Refractive index and effective electron mass for a set of crystals that contain oxygen

Below are 13 crystals that contain oxygen with their refractive index and effective electron mass. Each value was calculated in VASP 6.6.1 with PBEsol.

```
crystal           long-wavelength refractive index  electron mass (mₑ)
SiO2 (P4_2/mnm)                              1.862                 0.4
LiAsO3 (R-3)                                 1.902                 0.5
BaSrTi2O6 (P4mm)                             2.516                 0.6
TiCO4 (F-43m)                                1.800                 2.5
PbTiO3 (Amm2)                                2.747                 0.8
Ca3P2O8 (R-3m)                               1.810                 0.5
HfO2 (Pbcn)                                  2.175                 1.0
La2YAlO6 (P3m1)                              2.213                 0.6
LaCuSeO (P4/nmm)                             2.894                 0.6
ZrTiO4 (Pnc2)                                2.462                 2.6
BSbO4 (I-4)                                  1.876                 0.6
CsNbO3 (Amm2)                                1.983                 1.8
La2ScAlO6 (I4/m)                             2.245                 0.7
```

Among these crystals, the refractive index of LaCuSeO is highest, at 2.894. The refractive index of TiCO4 is lowest, at 1.800. The effective electron mass does not follow the refractive index in any clear way in these data. Mean refractive index: 2.451 for the 3 crystals that contain lanthanum, 2.113 for the others. A similar refractive index does not mean a similar effective electron mass. TiCO4 and Ca3P2O8 have 1.800 and 1.810, but 2.5 mₑ and 0.5 mₑ.